Computed substitution energy and density of states near the Fermi level for a set of point defects in crystals that contain carbon

For 7 point defects in crystals that contain carbon, the table reports substitution energy and density of states near the Fermi level as obtained from calculations with PBEsol. These calculations were carried out in ABINIT.

| crystal | crystal structure | defect | substitution energy (eV) | DOS within 0.4 eV of the Fermi level (states/eV per atom) |
|---|---|---|---|---|
| Ta4NbC5 | C2/m | Ti-doped, cell of 30 atoms | -0.84 | 0.32 |
| VAlC2 | P3m1 | Nb-doped, +2% biaxial strain in the (0001) plane, cell of 32 atoms | -0.14 | 0.34 |
| SiC | Pmma | Al-doped, cell of 32 atoms | 0.01 | 0.10 |
| Ti2AlC | P6_3/mmc | Ta-doped, cell of 32 atoms | 0.11 | 0.39 |
| TaNbSi2C4 | P3m1 | Ga-doped, cell of 32 atoms | 0.77 | 0.35 |
| MoSiC2 | P3m1 | Sb-doped, cell of 32 atoms | 2.78 | 0.37 |
| Zr2Hf2CN3 | R3m | Bi-doped, cell of 32 atoms | 7.10 | 0.27 |

At 7.10 eV, the substitution energy of Bi-doped Zr2Hf2CN3 is the highest in the set. At -0.84 eV, that of Ti-doped Ta4NbC5 is the lowest. No systematic trend links the density of states near the Fermi level to the substitution energy in this set.

The defects are neutral. Their energies refer to atoms exchanged with the pure elements.